# Crystals of space group P2_13 that contain antimony compared by density and lattice parameter a

I calculated the density and lattice parameter a for 6 crystals of space group P2_13 that contain antimony with PET-OMat-S, using UPET, and put the results in the table below.

| crystal | density (g/cm³) | a (Å) |
|---|---|---|
| NiSbS | 6.71 | 5.9470 |
| PdSbTe | 8.08 | 6.6369 |
| PdSbS | 7.02 | 6.2684 |
| PdSbSe | 7.70 | 6.4220 |
| CoSbS | 7.11 | 5.8347 |
| AuSnSb | 9.43 | 6.7553 |

Going up in density, the lattice parameter a mostly goes up as well: a higher density tends to come with a larger lattice parameter a. CoSbS and NiSbS go against it. The density of CoSbS is higher than that of NiSbS (7.11 g/cm³ and 6.71 g/cm³), but the lattice parameter a of CoSbS is smaller: 5.8347 Å compared with 5.9470 Å.